## Maximum gap near the Fermi level and change in volume per atom, point defects in crystals that contain niobium

Below are maximum gap near the Fermi level and change in volume per atom of 7 point defects in crystals that contain niobium. All values were calculated with PBEsol in GPAW.

```
crystal    crystal structure                      defect  max. gap near the Fermi level (eV)  change in volume (%)
NbCu3S4                P-43m  Pb-doped, cell of 32 atoms                                 0.9                   3.3
Nb2O5                   C2/c                     12.5% V                                 2.2                  -1.6
K2NbBiO6               Fm-3m  Zr-doped, cell of 40 atoms                                 0.5                   0.0
NbCu3Se4               P-43m  Mo-doped, cell of 32 atoms                                 1.0                  -0.5
NbFeP           half-Heusler                      25% Te                                 0.3                   5.8
NbAlPb2O6             P4/mmm                     8.33% F                                 1.4                   0.5
TaNbO5                  Immm   W-doped, cell of 28 atoms                                 1.7                  -0.5
```

A larger maximum gap near the Fermi level generally goes with a smaller change in volume per atom here, though not in every case. Compare Pb-doped NbCu3S4 and Zr-doped K2NbBiO6. Pb-doped NbCu3S4 has a larger maximum gap near the Fermi level (0.9 eV vs 0.5 eV), but its change in volume per atom is larger: 3.3 % vs 0.0 %. Change in volume per atom averages -0.4 % over the 4 crystals that contain oxygen and 2.9 % over the remaining ones. Change in volume per atom is largest for NbFeP with 25% Te (5.8 %) and smallest for Nb2O5 with 12.5% V (-1.6 %).